# Films with (0001) faces and their calculated density of states near the Fermi level, surface energy, mean nearest-neighbour distance and work function

Each of the 10 films with (0001) faces in the table was calculated with PBE using VASP 6.6.1, and the columns give their density of states near the Fermi level, surface energy, mean nearest-neighbour distance and work function.

| crystal | crystal structure | film | DOS within 0.2 eV of the Fermi level (states/eV per atom) | surface energy (J/m²) | mean nearest-neighbour distance (Å) | work function (eV) |
|---|---|---|---|---|---|---|
| HfPd3(0001) | P6_3/mmc | 20.9 Å | 0.144 | 1.516 | 2.767 | 4.797 |
| Ag2Au(0001) | CdI2 type | 14.5 Å | 0.295 | 0.796 | 2.921 | 4.570 |
| LiAg2(0001) | P-3m1 | 13.6 Å | 0.299 | 0.566 | 2.751 | 3.978 |
| Al3Cu2(0001) | P-3m1 | 20.2 Å | 0.314 | 1.119 | 2.497 | 4.337 |
| LiZn3(0001) | P6_3/mmc | 8.7 Å | 0.319 | 0.729 | 2.727 | 4.106 |
| Mg3Au(0001) | P6_3/mmc | 8.5 Å | 0.389 | 0.840 | 2.785 | 3.215 |
| NbC(0001) | P6_3/mmc | 8.9 Å | 0.414 | 1.689 | 2.101 | 3.539 |
| V2O3(0001) | R-3c | 7.2 Å | 0.555 | 1.432 | 1.879 | 3.275 |
| Zr(0001) | P6/mmm | 8.4 Å | 1.391 | 2.009 | 2.986 | 3.418 |
| Ti(0001) | P6/mmm | 7.5 Å | 1.624 | 2.462 | 2.706 | 3.679 |

The largest work function in the table belongs to HfPd3(0001) (4.797 eV), the smallest to Mg3Au(0001) (3.215 eV). The work function and the density of states near the Fermi level run roughly against each other: a larger work function usually comes with a lower density of states near the Fermi level. Ti(0001) and Mg3Au(0001) show that the rule can fail. The work function is larger for Ti(0001) (3.679 eV) than for Mg3Au(0001) (3.215 eV), whereas the density of states near the Fermi level is higher for Ti(0001) (1.624 states/eV per atom) than for Mg3Au(0001) (0.389 states/eV per atom).